Computed volume per atom and formation energy for crystals of space group I4mm

We calculated the volume per atom and formation energy of 11 crystals of space group I4mm with rVV10, using the unnamed plane-wave code, and collected the results in the table below. The mean atomic mass is not a calculated result. It follows from the formula.

```
crystal      volume per atom (Å³)  mean atomic mass (u)  formation energy (eV/atom)
HfNiPbO4                     13.1                    73                      -1.954
Ge3SnO4                      16.0                    50                      -1.273
ZnCdPb2O4                    18.1                    82                      -1.075
ZnCd3O4                      13.8                    58                      -0.962
Cd3PbO4                      17.3                    76                      -0.946
Zr4Ti4Ag3Au                  19.5                    90                      -0.139
Zr4Ti4Ag3Hg                  19.8                    90                      -0.067
Zr4Ti4CuAg3                  19.1                    79                      -0.058
CdPdSb3                      25.5                   117                       0.050
CdAuSb3                      27.5                   135                       0.122
CdNiSb3                      25.4                   107                       0.234
```

On the whole, the mean atomic mass and the volume per atom rise together, though not in every case. Compare HfNiPbO4 and Ge3SnO4. The mean atomic mass is 73 u for HfNiPbO4 and 50 u for Ge3SnO4, so HfNiPbO4 has the higher mean atomic mass. Still, its volume per atom of 13.1 Å³ is smaller than the 16.0 Å³ of Ge3SnO4.

Averaged over the 3 crystals that contain antimony, the volume per atom is 26.1 Å³. For the others it is 17.1 Å³. By volume per atom, CdAuSb3 comes out on top with 27.5 Å³ and HfNiPbO4 at the bottom with 13.1 Å³. Keep in mind that some of these crystals have only been described on paper. The calculations do not tell us whether all of them can be made.